Bulk modulus and mean nearest-neighbour distance of crystals that contain sulfur

This table gives bulk modulus and mean nearest-neighbour distance for 11 crystals that contain sulfur. Calculations done in UPET 0.3.1 at the PET-OMat-S+D3(BJ) level.

| crystal | structure | bulk modulus (GPa) | mean nearest-neighbour distance (Å) |
|---|---|---|---|
| Hf2Se3S | C2/m | 39 | 2.6096 |
| GaIn3TeSeS2 | P3m1 | 29 | 2.6025 |
| In3Se2S | Cm | 28 | 2.6002 |
| HfSnS4 | Imma | 43 | 2.5495 |
| BiSb2AsS6 | Cm | 24 | 2.4854 |
| GaIn3S4 | Pm | 32 | 2.4576 |
| Ga8Te2Se3S3 | P3m1 | 30 | 2.4575 |
| GaInSeS | Cm | 29 | 2.4458 |
| Hg2SeS | P2_1/m | 22 | 2.4359 |
| Ga3Se2S | Cm | 32 | 2.4095 |
| Al3Se2S | Cm | 29 | 2.3838 |

Largest value of bulk modulus is for HfSnS4 (43 GPa). Smallest is for Hg2SeS (22 GPa). Mean nearest-neighbour distance shows no clear dependence on bulk modulus in these rows.